Shear modulus, band gap and density of crystals that contain oxygen

Below you will find 7 crystals that contain oxygen, together with their shear modulus, band gap and density. These numbers were calculated using VASP 6.6.1 and AM05.

```
crystal         structure  shear modulus (GPa)  band gap (eV)  density (g/cm³)
BaTiO3   cubic perovskite               114.12            1.7              6.1
BaSnO3   cubic perovskite                97.07            0.7              7.1
SnO2             P4_2/mnm                88.56            0.9              6.8
ZnO           zinc blende                40.54            0.7              5.7
TiSiO4              F-43m                25.97            4.1              1.9
NaHO                 Cmcm                16.25            3.0              2.0
K2O          antifluorite                13.10            1.9              2.4
```

The highest shear modulus in this table is that of BaTiO3, 114.12 GPa, while the lowest is that of K2O, 13.10 GPa. As a rule, crystals with a higher shear modulus also have a higher density, though there are exceptions. Compared with K2O, TiSiO4 has the higher shear modulus (25.97 GPa against 13.10 GPa), yet its density of 1.9 g/cm³ is lower than the 2.4 g/cm³ of K2O.